# Table of maximum shift of a host atom, defect formation energy and maximum gap near the Fermi level for point defects in crystals that contain magnesium

Calculations with PBEsol in VASP give the maximum shift of a host atom, defect formation energy and maximum gap near the Fermi level of the 9 point defects in crystals that contain magnesium shown in the table.

```
crystal     crystal structure                                                                      defect  max. shift of a host atom (Å)  defect formation energy (eV)  max. gap near the Fermi level (eV)
Mg2SiO4                  Pbam                                           Mg interstitial, cell of 29 atoms                            0.8                         7.128                               2.807
Ba3MgNb2O9              P-3m1                                  O vacancy (next to 2 Nb), cell of 29 atoms                            0.1                         6.238                               2.073
MgZnSi2O6                  R3                                                Mg vacancy, cell of 39 atoms                            0.2                         8.698                               4.559
MgZn4Cd3O8               P3m1                         O vacancy (next to 3 Cd and 1 Zn), cell of 31 atoms                            0.3                         2.166                               0.671
Mg2Ga3InO8               R-3m                                                Mg vacancy, cell of 27 atoms                            0.2                         8.873                               2.587
MgZn4O5                    Cm                                            H interstitial, cell of 31 atoms                            0.4                         1.192                               0.967
Mg3ZnO4                  Cmmm         Zn vacancy, −1% biaxial strain in the (001) plane, cell of 31 atoms                            0.1                         5.220                               3.634
Mg4Se3S                    Pm                                  Mg vacancy (site 4 of 4), cell of 31 atoms                            0.2                         5.284                               2.296
MgZnO2                   P3m1  H interstitial, −1.5% biaxial strain in the (0001) plane, cell of 37 atoms                            0.4                         1.641                               1.642
```

The maximum gap near the Fermi level and the defect formation energy tend to rise together: where the maximum gap near the Fermi level is larger, the defect formation energy is usually higher too. Compare the Zn vacancy in Mg3ZnO4 and the O vacancy in Ba3MgNb2O9: the maximum gap near the Fermi level is 3.634 eV for the Zn vacancy in Mg3ZnO4 and 2.073 eV for the O vacancy in Ba3MgNb2O9, so the Zn vacancy in Mg3ZnO4 has the larger maximum gap near the Fermi level. Its defect formation energy, however, is lower: 5.220 eV against 6.238 eV. Reading down the maximum gap near the Fermi level column, the largest value is that of the Mg vacancy in MgZnSi2O6, 4.559 eV, and the smallest value is that of the O vacancy in MgZn4Cd3O8, 0.671 eV.